## Computed elastic constant C12 and volume per atom across crystals that contain aluminium

The table below lists elastic constant C12 and volume per atom for 11 crystals that contain aluminium, all calculated with PET-MAD-S 1.6 in UPET.

| crystal | structure | C12 (GPa) | volume per atom (Å³) |
|---|---|---|---|
| AlGaCuSe4 | I-4 | 32.63 | 23.6 |
| Sc2Hf2Al3 | P6/mmm | 33.76 | 19.8 |
| AlGa4As5 | R3m | 37.48 | 22.8 |
| ZrHfAl4 | F-43m | 45.71 | 17.2 |
| Al5AgTe8 | F-43m | 49.30 | 28.3 |
| AlGa4InP6 | P3m1 | 51.46 | 21.2 |
| Ti3V3Al2C4 | P-3m1 | 60.29 | 11.7 |
| TiNbAlC | P-6m2 | 66.16 | 14.1 |
| ScAl2InN4 | R3m | 151.87 | 10.1 |
| Al2GaBN4 | I-42m | 156.28 | 9.3 |
| AlRu2W | Heusler | 180.54 | 14.2 |

There is a tendency for elastic constant C12 and volume per atom to move in opposite directions: where the elastic constant C12 is higher, the volume per atom is usually smaller. Against the tendency, Al5AgTe8 and Sc2Hf2Al3 stand the other way round in volume per atom: Al5AgTe8 has the higher elastic constant C12 (49.30 GPa vs. 33.76 GPa), but a volume per atom of 28.3 Å³, which is larger than 19.8 Å³. There is also a mismatch between AlGa4InP6 and ZrHfAl4. With 51.46 GPa, AlGa4InP6 has a higher elastic constant C12 than ZrHfAl4 at 45.71 GPa, and still the volume per atom of AlGa4InP6, 21.2 Å³, is larger than the 17.2 Å³ found for ZrHfAl4. The highest elastic constant C12 in the table belongs to AlRu2W at 180.54 GPa, and the lowest to AlGaCuSe4 at 32.63 GPa.